For each of 8 crystals of space group P2/c, the lattice parameter c, formation energy and band gap were calculated with HSE06 using VASP and are given in the table below.

```
crystal       c (Å)  formation energy (eV/atom)  band gap (eV)
GaInAg2O4    5.4298                       −1.20          1.767
Ca2Mg4Se3S3  6.7279                       −1.71          3.403
VInO4        4.9300                       −2.07          3.109
TaVBi2O8     6.1894                       −2.07          3.900
VGaO4        4.7425                       −2.16          2.904
NbInO4       5.1421                       −2.39          4.868
TaInO4       5.1677                       −2.48          5.298
Hf2SiGeO8    5.5746                       −3.07          6.930
```

The extremes of band gap are 6.930 eV for Hf2SiGeO8 and 1.767 eV for GaInAg2O4. The band gap and the formation energy tend to move in opposite directions. Where the band gap is larger, the formation energy is mostly lower.

The tendency does not hold for Ca2Mg4Se3S3 and VGaO4. Although Ca2Mg4Se3S3 has the larger band gap, 3.403 eV against 2.904 eV, its formation energy of −1.71 eV/atom is higher than the −2.16 eV/atom of VGaO4. The band gap increases steadily down the group in the series VInO4 3.109 eV, NbInO4 4.868 eV, TaInO4 5.298 eV.